**Computed values for films that contain fluorine: ionisation energy, minimum direct gap and electron affinity**

Using CP2K 2026.2 with PBE, the ionisation energy, minimum direct gap and electron affinity were calculated for 10 films that contain fluorine, and the results are gathered in the table. All calculations start from structures that had already been relaxed with r2SCAN.

```
crystal         crystal structure    film  ionisation energy (eV)  minimum direct gap (eV)  electron affinity (eV)
KSrCO3F(11-20)              P-6m2   7.8 Å                    5.33                    3.490                     1.8
BaSrF4(100)                P4/nmm   6.3 Å                    6.09                    5.249                     0.8
K2SiF6(110)                 Fm-3m  11.4 Å                    8.34                    6.937                     1.4
Li2TiF6(001)             P4_2/mnm   9.1 Å                    8.35                    4.704                     3.7
Rb2SiF6(110)                Fm-3m   6.1 Å                    8.01                    6.569                     1.4
NaBF4(001)                   Cmcm  10.3 Å                    9.24                    8.200                     1.3
K2TiF6(10-10)               P-3m1  19.8 Å                    7.33                    4.933                     2.4
Li2VO2F(110)                 C2/m   7.9 Å                    3.25                    0.510                     2.7
LiF(110)                rock salt  12.9 Å                    7.14                    6.178                     1.0
BaClF(100)                 P4/nmm   4.3 Å                    7.24                    5.617                     1.7
```

- Among these crystals, Li2TiF6(001) has the largest electron affinity at 3.7 eV, while BaSrF4(100) has the smallest at 0.8 eV.
- There is a general trend for the electron affinity to be smaller where the minimum direct gap is larger.
- Still, there are departures from the trend, such as K2SiF6(110) and BaSrF4(100). Here K2SiF6(110) has the larger minimum direct gap, at 6.937 eV against 5.249 eV, while its electron affinity is larger, at 1.4 eV against 0.8 eV.
- On average, the electron affinity comes to 2.5 eV for the 3 crystals that contain lithium and to 1.5 eV for the others.